Using the unnamed code with r2SCAN, we calculated the band gap and effective electron mass of 8 crystals of three elements. The results are tabulated here. The structures used here come from relaxations with PBE. Unlike the other columns, the mean atomic mass comes from the formula alone.

\begin{tabular}{lrrr}
\hline
crystal & band gap (eV) & mean atomic mass (u) & electron mass (mₑ) \\
\hline
OsAsP (Pmn2\_1) & 0.877 & 98.71 & 0.768 \\
NaAuO2 (C2/m) & 1.538 & 62.99 & 0.702 \\
Hf3Ge3N8 (P-6) & 1.899 & 61.82 & 0.327 \\
Ga2CdS4 (I-4) & 2.571 & 54.30 & 0.232 \\
Sc3In2N5 (C2/m) & 1.997 & 43.45 & 0.577 \\
SnCO4 (P2\_1) & 2.134 & 32.45 & 0.488 \\
ZrTi3O8 (C222) & 2.623 & 30.23 & 0.735 \\
Mg4CdO5 (R-3m) & 2.898 & 28.96 & 0.463 \\
\hline
\end{tabular}

In general, mean atomic mass falls as band gap rises in this set. An exception is Ga2CdS4, whose band gap of 2.571 eV exceeds that of Sc3In2N5 (1.997 eV), yet whose mean atomic mass (54.30 u) is higher than that of Sc3In2N5 (43.45 u). Across the set, band gap spans 0.877 eV (OsAsP) to 2.898 eV (Mg4CdO5).